The following table contains calculated values of the electron affinity and ionisation energy for 14 films with (010) faces. The calculations were performed in GPAW with HSE06@PBE. The crystal structures used here had previously been relaxed with PBEsol.

```
crystal            crystal structure                               film  electron affinity (eV)  ionisation energy (eV)
YGa2InN4(010)                      –             12 Å, Y at the surface                   2.126                   3.782
ZrO2(010)                     P2_1/c                              5.2 Å                   1.340                   4.988
AlGaIn2As4(010)                   Cm                              8.3 Å                   3.704                   5.390
GeSnN2(010)                     Ima2                              3.8 Å                   3.730                   5.454
BiSbSe3(010)                      Cc                              7.5 Å                   3.866                   5.568
Si3GeBr(010)                       –  13 Å, H-capped, Br at the surface                   4.512                   5.579
AlInP2(010)                       Cm                             10.0 Å                   3.596                   5.882
Al3Ga2AsP4(010)                   Cm                              5.8 Å                   4.886                   5.944
ZnBe2CdTe3Se(010)                 Cm                              6.2 Å                   3.632                   5.971
MgCd3Se2S2(010)                   Cm                              6.3 Å                   3.665                   6.434
ZrHfO4(010)                     Pmmn                              7.2 Å                   1.617                   7.062
ZnSiN2(010)                   Pna2_1                              9.4 Å                   3.149                   7.114
LiBeBO3(010)                     P-1                              7.9 Å                   1.232                   7.471
SiGeO4(010)                   P2_1/c                              6.5 Å                   4.993                   9.877
```

The ionisation energy and the electron affinity of these crystals do not appear to be related in any clear way. A close match in ionisation energy does not imply a close match in electron affinity. The ionisation energy of ZrHfO4(010) is 7.062 eV and that of ZnSiN2(010) is 7.114 eV, while the corresponding electron affinities are 1.617 eV and 3.149 eV. A mean electron affinity of 4.412 eV is obtained for the 3 crystals that contain germanium, against 2.983 eV for all others. Of the crystals in the table, SiGeO4(010) has the largest electron affinity, at 4.993 eV, and LiBeBO3(010) has the smallest, at 1.232 eV.